**Bulk modulus, maximum zone-centre phonon frequency without LO shift, Young's modulus and mean nearest-neighbour distance of crystals that contain magnesium**

The bulk modulus, maximum zone-centre phonon frequency without LO shift, Young's modulus and mean nearest-neighbour distance of 9 crystals that contain magnesium, calculated at the PET-MAD-S 1.6 level with UPET, are listed in the table.

| crystal | structure | bulk modulus (GPa) | max. phonon at Γ, no LO shift (cm⁻¹) | Young's modulus (GPa) | mean nearest-neighbour distance (Å) |
|---|---|---|---|---|---|
| Mg4TiN4 | P-43m | 130 | 630 | 204.7 | 2.074 |
| Mg3Hg2S5 | I-4m2 | 57 | 382 | 48.1 | 2.488 |
| Mg2PCl | P3m1 | 54 | 352 | 56.4 | 2.499 |
| MgCd3Se2S2 | Cm | 54 | 338 | 44.0 | 2.528 |
| MgHg7Se2S6 | P3m1 | 52 | 350 | 37.6 | 2.563 |
| Mg6TeSeS4 | P3m1 | 51 | 403 | 50.9 | 2.486 |
| Mg2Zn3Te4S | Cm | 45 | 307 | 52.2 | 2.559 |
| Mg2Cd3Te4S | Cm | 40 | 287 | 36.1 | 2.699 |
| SrMg2Al | P4/mmm | 32 | 234 | 48.7 | 3.136 |

Among the crystals listed, Mg4TiN4 exhibits the highest maximum zone-centre phonon frequency without LO shift, at 630 cm⁻¹, while SrMg2Al exhibits the lowest, at 234 cm⁻¹. A broad inverse correlation between maximum zone-centre phonon frequency without LO shift and mean nearest-neighbour distance is observed, with a higher maximum zone-centre phonon frequency without LO shift mostly going together with a smaller mean nearest-neighbour distance. One counterexample is found in MgHg7Se2S6, whose maximum zone-centre phonon frequency without LO shift is higher than that of MgCd3Se2S2 (350 cm⁻¹ against 338 cm⁻¹) while its mean nearest-neighbour distance is larger (2.563 Å against 2.528 Å).